**Minimum direct gap, maximum zone-centre phonon frequency without LO shift and density of crystals of space group R-3m**

Calculations with AM05 in SIESTA 5.4.2 provide the minimum direct gap, maximum zone-centre phonon frequency without LO shift and density of the 10 crystals of space group R-3m shown in the table below.

```
crystal    minimum direct gap (eV)  max. phonon at Γ, no LO shift (cm⁻¹)  density (g/cm³)
Li6SeC                       0.566                                 563.8            2.261
Pb2TeSe                      0.625                                 126.0            8.129
SrZrN2                       0.660                                 584.4            5.981
SrHfN2                       0.751                                 600.8            8.672
Cu3AgO2                      0.766                                 608.5            6.652
AgAu3O2                      1.026                                 570.1           11.671
Na3AgO2                      1.615                                 496.0            2.917
SiC                          1.767                                 939.7            3.012
YAlN2                        2.006                                 617.0            5.258
Ba2CuClO2                    2.487                                 641.5            4.511
```

A larger minimum direct gap is, for the most part, accompanied by a higher maximum zone-centre phonon frequency without LO shift. One departure concerns Na3AgO2 and SrZrN2. With a minimum direct gap of 1.615 eV, Na3AgO2 exceeds SrZrN2 (0.660 eV), while its maximum zone-centre phonon frequency without LO shift, at 496.0 cm⁻¹, is lower than that of SrZrN2, at 584.4 cm⁻¹. The maximum zone-centre phonon frequency without LO shift is highest for SiC, at 939.7 cm⁻¹, and lowest for Pb2TeSe, at 126.0 cm⁻¹.